**Elastic constant C11 and minimum optical phonon frequency of crystals of three elements**

Below are the elastic constant C11 and minimum optical phonon frequency of 11 crystals of three elements. They come from MACE-MPA-0 calculations in MACE.

```
crystal,C11 (GPa),min. optical phonon at Γ (cm⁻¹)
HfTi5N6 (P-31m),489,128.0
Ru2SiGe (P4/mmm),489,97.2
Sc4VN5 (R-3m),420,90.5
VWC2 (R3m),227,86.0
NaCdSi (P4/nmm),54,82.5
Mg2InPd (F-43m),58,81.2
Sc2InP3 (P-6m2),160,81.1
GaAuS2 (R-3m),94,65.2
Zn3CdO4 (P4/mmm),222,46.8
AgInTe2 (R3m),50,23.5
V2MnSi (Heusler),188,-130.8
```

The elastic constant C11 largely follows the minimum optical phonon frequency. Crystals with a higher minimum optical phonon frequency mostly show a higher elastic constant C11. Compare NaCdSi with Zn3CdO4. The minimum optical phonon frequency of NaCdSi is higher, at 82.5 cm⁻¹ against 46.8 cm⁻¹. But its elastic constant C11 is lower, at 54 GPa against 222 GPa. For the 3 crystals that contain indium, the elastic constant C11 averages 89 GPa. The remaining crystals average 273 GPa. Imaginary phonon frequencies appear in the table as negative numbers. Their presence means that this form of the structure is not stable.